## A table of maximum shift of a host atom, defect formation energy and maximum gap near the Fermi level for point defects in crystals that contain phosphorus

Below are the maximum shift of a host atom, defect formation energy and maximum gap near the Fermi level of 10 point defects in crystals that contain phosphorus. None of these numbers comes from experiment. They were all calculated in VASP at the PBEsol level.

```json
[
  {"crystal": "AlGa5PN5", "crystal structure": "R3", "defect": "N vacancy (site 1 of 3), cell of 23 atoms", "max. shift of a host atom (Å)": 0.352, "defect formation energy (eV)": 3.03, "max. gap near the Fermi level (eV)": 1.61},
  {"crystal": "B6PN5", "crystal structure": "R3", "defect": "P-on-B antisite (site 1 of 4), cell of 48 atoms", "max. shift of a host atom (Å)": 0.291, "defect formation energy (eV)": 6.51, "max. gap near the Fermi level (eV)": 1.56},
  {"crystal": "Ga2AsP", "crystal structure": "Cmm2", "defect": "As-on-P antisite (site 2 of 2), cell of 32 atoms", "max. shift of a host atom (Å)": 0.068, "defect formation energy (eV)": 0.19, "max. gap near the Fermi level (eV)": 1.06},
  {"crystal": "Li8P2BrCl", "crystal structure": "P2/m", "defect": "Cl-on-P antisite (site 2 of 2), cell of 24 atoms", "max. shift of a host atom (Å)": 0.772, "defect formation energy (eV)": -0.05, "max. gap near the Fermi level (eV)": 0.85},
  {"crystal": "GaIn2P3", "crystal structure": "Imm2", "defect": "Ga vacancy, cell of 29 atoms", "max. shift of a host atom (Å)": 0.288, "defect formation energy (eV)": 4.28, "max. gap near the Fermi level (eV)": 0.82},
  {"crystal": "Al2GaIn2P5", "crystal structure": "Cm", "defect": "P-on-In antisite (site 2 of 2), cell of 30 atoms", "max. shift of a host atom (Å)": 0.223, "defect formation energy (eV)": 2.06, "max. gap near the Fermi level (eV)": 0.68},
  {"crystal": "Al4Sb3P", "crystal structure": "P-43m", "defect": "Al vacancy, cell of 31 atoms", "max. shift of a host atom (Å)": 0.388, "defect formation energy (eV)": 2.29, "max. gap near the Fermi level (eV)": 0.56},
  {"crystal": "Ga3InAs2P2", "crystal structure": "Pmm2", "defect": "Ga vacancy (next to 2 As and 2 P), +1% biaxial strain in the (001) plane, cell of 31 atoms", "max. shift of a host atom (Å)": 0.239, "defect formation energy (eV)": 3.70, "max. gap near the Fermi level (eV)": 0.54},
  {"crystal": "AlInSbP", "crystal structure": "Pmm2", "defect": "P-on-Al antisite, cell of 32 atoms", "max. shift of a host atom (Å)": 0.240, "defect formation energy (eV)": 1.83, "max. gap near the Fermi level (eV)": 0.29},
  {"crystal": "CuP2", "crystal structure": "P2_1/c", "defect": "P interstitial, cell of 25 atoms", "max. shift of a host atom (Å)": 1.307, "defect formation energy (eV)": 2.87, "max. gap near the Fermi level (eV)": 0.21}
]
```

Look at the defect formation energy and maximum gap near the Fermi level columns side by side. No clear trend appears in this set. Start with the extremes. The P-on-B antisite in B6PN5 has the highest defect formation energy in the table, at 6.51 eV. The Cl-on-P antisite in Li8P2BrCl has the lowest, at −0.05 eV.

Each defect is neutral. The energy counts atoms as taken from or given to the pure elements.